## Films with (100) faces: surface energy, density of states near the Fermi level and mean nearest-neighbour distance

For 17 films with (100) faces, the table gives the surface energy, density of states near the Fermi level and mean nearest-neighbour distance as calculated with r2SCAN in the unnamed code.

| crystal | crystal structure | film | surface energy (J/m²) | DOS within 0.2 eV of the Fermi level (states/eV per atom) | mean nearest-neighbour distance (Å) |
|---|---|---|---|---|---|
| NbW8(100) | I4/mmm | 4.8 Å | 4.515 | 1.475 | 2.6245 |
| IrRu2(100) | Immm | 9.5 Å | 3.180 | 1.241 | 2.5880 |
| Nb2Ni(100) | I4/mcm | 12.3 Å | 2.656 | 1.101 | 2.5405 |
| Nb8Au(100) | I4/mmm | 19.3 Å | 2.909 | 1.015 | 2.7917 |
| RuSn2(100) | I4/mcm | 12.7 Å | 1.143 | 0.683 | 2.6911 |
| TaNb4Ru5(100) | C2/m | 13.2 Å | 2.482 | 0.633 | 2.5974 |
| NbAl3(100) | I4/mmm | 5.8 Å | 2.182 | 0.556 | 2.6994 |
| PdSe2(100) | Pa-3 | 15.8 Å | 0.284 | 0.470 | 2.4531 |
| ZrTiSi3Ge(100) | C2 | 4.4 Å | 1.378 | 0.424 | 2.4860 |
| NiPdSi2(100) | Pmn2_1 | 6.8 Å | 1.653 | 0.412 | 2.2802 |
| Al2Cu(100) | I4/mcm | 12.2 Å | 1.481 | 0.376 | 2.4840 |
| ScNbB2(100) | Pmn2_1 | 7.9 Å | 2.535 | 0.364 | 2.0604 |
| LaIrGe3(100) | I4mm | 11.2 Å | 1.047 | 0.340 | 2.5813 |
| Ti2BC(100) | P2_1/m | 13.1 Å | 1.717 | 0.276 | 2.0123 |
| PtSi(100) | Pnma | 13.9 Å | 1.589 | 0.259 | 2.3886 |
| CoNiSi4(100) | C2/m | 12.3 Å | 1.508 | 0.239 | 2.2793 |
| Ca2CuO3(100) | Immm | 9.7 Å | 1.582 | 0.207 | 2.0114 |

A larger mean nearest-neighbour distance tends to go with a higher density of states near the Fermi level. NbAl3(100) and IrRu2(100) are an exception. With 2.6994 Å against 2.5880 Å, NbAl3(100) has the larger mean nearest-neighbour distance, yet its density of states near the Fermi level of 0.556 states/eV per atom is lower than the 1.241 states/eV per atom of IrRu2(100). Likewise, LaIrGe3(100) has a larger mean nearest-neighbour distance than PdSe2(100) (2.5813 Å against 2.4531 Å), yet its density of states near the Fermi level is lower, at 0.340 states/eV per atom against 0.470 states/eV per atom. The mean nearest-neighbour distance of IrRu2(100) and of TaNb4Ru5(100) is almost equal, 2.5880 Å and 2.5974 Å, yet the density of states near the Fermi level differs clearly, 1.241 states/eV per atom against 0.633 states/eV per atom. NbW8(100) has the highest density of states near the Fermi level in the table, 1.475 states/eV per atom, and Ca2CuO3(100) the lowest density of states near the Fermi level, 0.207 states/eV per atom. Crystals that contain niobium (6 in the table) average 0.857 states/eV per atom in density of states near the Fermi level, the rest 0.448 states/eV per atom.